The table below gives the density of states near the Fermi level and defect formation energy of 7 point defects in crystals that contain nitrogen. All values were obtained from PBE calculations carried out in VASP 6.6.1.

```
crystal  crystal structure                                           defect  DOS within 0.4 eV of the Fermi level (states/eV per atom)  defect formation energy (eV)
HfTiN                 Cmmm                 N interstitial, cell of 25 atoms                                                      0.464                        -2.850
ZrHf3N4               Imm2              Hf-on-Zr antisite, cell of 40 atoms                                                      0.249                        -0.006
HfTiN2                Cmmm       Ti vacancy (site 1 of 2), cell of 23 atoms                                                      0.335                         2.195
ZrHfN2            I4_1/amd                     Zr vacancy, cell of 31 atoms                                                      0.268                         2.366
Hf5CN4                I4/m                 N interstitial, cell of 31 atoms                                                      0.222                         2.788
Hf4CN3               Pm-3m                 N interstitial, cell of 33 atoms                                                      0.260                         3.175
B8PN7                   Cm  P-on-B antisite (site 4 of 8), cell of 48 atoms                                                      0.008                         7.702
```

The highest density of states near the Fermi level in the table is that of the N interstitial in HfTiN (0.464 states/eV per atom), and the lowest is that of the P-on-B antisite in B8PN7 (0.008 states/eV per atom). In general, the density of states near the Fermi level tends to be lower where the defect formation energy is higher. The Zr vacancy in ZrHfN2 and the Hf-on-Zr antisite in ZrHf3N4 depart from this pattern: with 2.366 eV against -0.006 eV, the Zr vacancy in ZrHfN2 has the higher defect formation energy, yet its density of states near the Fermi level of 0.268 states/eV per atom is higher than the 0.249 states/eV per atom found for the Hf-on-Zr antisite in ZrHf3N4.